**Crystals of space group P3m1 that contain phosphorus: elastic constant C44, estimated Vickers hardness, elastic constant C33 and longitudinal speed of sound**

In this exercise we work with 8 crystals of space group P3m1 that contain phosphorus, whose elastic constant C44, estimated Vickers hardness, elastic constant C33 and longitudinal speed of sound were computed at the PBEsol level in VASP.

```
crystal     C44 (GPa)  estimated Vickers hardness (GPa)  C33 (GPa)  longitudinal speed of sound (km/s)
B4Sb2AsP         85.4                              15.9     335.71                                7.04
Ga3As2P          40.9                               7.0     153.41                                5.23
GaAlP2           38.5                               7.2     180.83                                6.78
Al2GaIn3P6       33.6                               5.8     147.62                                5.64
Ga4Sb2AsP        28.6                               5.2     135.84                                4.50
AlIn5As3P3       27.4                               4.7     120.05                                4.63
Al4Sb2AsP        25.8                               4.9     131.63                                5.33
In4Sb2AsP        18.6                               3.3      98.20                                3.79
```

Next, set estimated Vickers hardness against longitudinal speed of sound. On the whole, the crystals with a higher estimated Vickers hardness are those with a higher longitudinal speed of sound. Against the tendency, Ga3As2P combines a higher estimated Vickers hardness than Al2GaIn3P6 (7.0 GPa against 5.8 GPa) with a longitudinal speed of sound that is lower (5.23 km/s against 5.64 km/s). The 3 crystals that contain indium have a mean longitudinal speed of sound of 4.69 km/s. The others average 5.78 km/s.

Not all of the crystals here need be makeable, and calculations of this kind cannot settle that. Some exist only on paper.